We calculated density of states near the Fermi level and mean nearest-neighbour distance for 9 crystals that contain zinc. The runs used PBE in VASP. Results are in the table. Unlike the other columns, mean atomic mass is not a calculated value. It is set by the formula.

```
crystal	structure	DOS within 0.2 eV of the Fermi level (states/eV per atom)	mean atomic mass (u)	mean nearest-neighbour distance (Å)
LaZnCu	Imm2	0.78	89.28	2.7825
Zn4Cu	C2/m	0.18	65.01	2.6126
Zn2Ga2Au	Ccc2	0.31	93.44	2.6497
Zn3Pt4Ge3	P2/m	0.28	119.43	2.5524
Zn2GeSbP	P4mm	0.33	71.22	2.6880
ZnCuSi	P-62m	0.40	52.34	2.4731
GdZnCu	Imm2	0.86	95.39	2.7154
LiY2ZnIn2	P-6m2	0.89	79.96	2.9132
Zn2InN	Cmcm	0.23	64.90	2.2743
```

The density of states near the Fermi level of LiY2ZnIn2 is the highest in the set (0.89 states/eV per atom). The density of states near the Fermi level of Zn4Cu is the lowest (0.18 states/eV per atom). Crystals with a larger mean nearest-neighbour distance mostly have a higher density of states near the Fermi level as well. The trend fails for Zn4Cu and ZnCuSi. Of the two, Zn4Cu has the larger mean nearest-neighbour distance, at 2.6126 Å against 2.4731 Å. Yet its density of states near the Fermi level of 0.18 states/eV per atom is lower than the 0.40 states/eV per atom of ZnCuSi.